# Computed volume per atom, density and band gap of crystals of space group C2/m

The following volume per atom, density and band gap of 16 crystals of space group C2/m were calculated with the unnamed code at the r2SCAN level. The mean atomic mass needs no calculation of the crystal and is derived from the formula alone.

```
crystal  volume per atom (Å³)  density (g/cm³)  mean atomic mass (u)  band gap (eV)
MgO                      9.29             3.60                    20           5.41
Na                      37.81             1.01                    23           0.00
Li2PdO3                  9.00             5.17                    28           1.89
Si                      20.95             2.23                    28           0.42
NiO2                    10.30             4.87                    30           1.49
P                       28.75             1.79                    31           3.33
Ga2O3                   10.50             5.93                    37           3.03
Nb2O5                   14.02             4.50                    38           2.75
HfSiO4                  11.14             6.72                    45           4.81
AgO2                    11.47             6.75                    47           0.00
In2Se3                  26.98             5.74                    93           0.52
InSe                    28.56             5.63                    97           1.51
MoTe2                   26.99             7.20                   117           1.04
Te                      32.70             6.48                   128           0.00
Hg                      27.84            11.96                   201           0.00
Bi                      35.42             9.80                   209           0.00
```

The densities span 1.01 g/cm³ (Na) to 11.96 g/cm³ (Hg). In general, the density is higher where the mean atomic mass is higher. The tendency does not hold for InSe and HfSiO4. With a higher mean atomic mass (97 u against 45 u), InSe still has a lower density (5.63 g/cm³ against 6.72 g/cm³). More room per atom makes InSe less dense than HfSiO4 even though its atoms are heavier. The volumes per atom are 28.56 Å³ and 11.14 Å³, and density is the mean atomic mass divided by the volume per atom.